This table holds calculated values, not measured ones: the minimum direct gaps of 19 crystals that contain bismuth, obtained with r2SCAN in VASP. All structures come from an earlier relaxation with PBE+D3(BJ). The column for mean atomic mass needs no calculation. It follows from the formula of each crystal. Not all of these crystals are known to be makeable, and calculations of this kind cannot settle that. Some exist only on paper.

| crystal | structure | mean atomic mass (u) | minimum direct gap (eV) |
|---|---|---|---|
| InBiO2 | P4mm | 89 | 0.249 |
| AlBiO3 | P4mm | 57 | 2.906 |
| BiSb3Te4Se2 | Pm | 124 | 0.307 |
| ScBiTeSe2 | R3m | 108 | 0.933 |
| Ga2BiSbTe6 | Pm | 124 | 0.389 |
| PbBi4Te7 | P-3m1 | 161 | 0.550 |
| BiSeCl | Pnma | 108 | 2.034 |
| Nb2PbBi2O9 | I4/mmm | 68 | 2.525 |
| AuBiH4O4 | P2/m | 47 | 2.956 |
| CaBiS2F | P4/nmm | 66 | 1.013 |
| BiSbS3 | C2/m | 85 | 0.438 |
| NaBiAsBr | R3m | 97 | 1.278 |
| BiSbTe3 | R3m | 143 | 0.241 |
| Bi2Sb2Te3Se3 | R3m | 128 | 0.277 |
| BaBiS2F | P4/nmm | 86 | 1.157 |
| BiSbSe3 | R3m | 114 | 0.150 |
| Bi4Te3S3 | R3m | 131 | 0.406 |
| SrBiS2F | P4/nmm | 76 | 1.073 |
| TiHgBi2O6 | P4mm | 76 | 2.422 |

As a tendency, the mean atomic mass falls as the minimum direct gap rises in this table. PbBi4Te7 and InBiO2 go against this: with 0.550 eV against 0.249 eV, PbBi4Te7 has the larger minimum direct gap, while its mean atomic mass (161 u) is higher than that of InBiO2 (89 u). Another case I want to point out involves BiSeCl and BiSbS3. I obtain a minimum direct gap of 2.034 eV for BiSeCl and 0.438 eV for BiSbS3, so BiSeCl has the larger minimum direct gap. The mean atomic mass of BiSeCl, however, is higher, with 108 u for BiSeCl against 85 u for BiSbS3. The minimum direct gap ranges from 0.150 eV for BiSbSe3 to 2.956 eV for AuBiH4O4. Averaged over the 5 crystals that contain oxygen, the minimum direct gap is 2.212 eV, compared with 0.732 eV for the remaining crystals. The series CaBiS2F 1.013 eV, SrBiS2F 1.073 eV, BaBiS2F 1.157 eV differs in a single element, taken from successive rows of one group, and the minimum direct gap grows from each member to the next.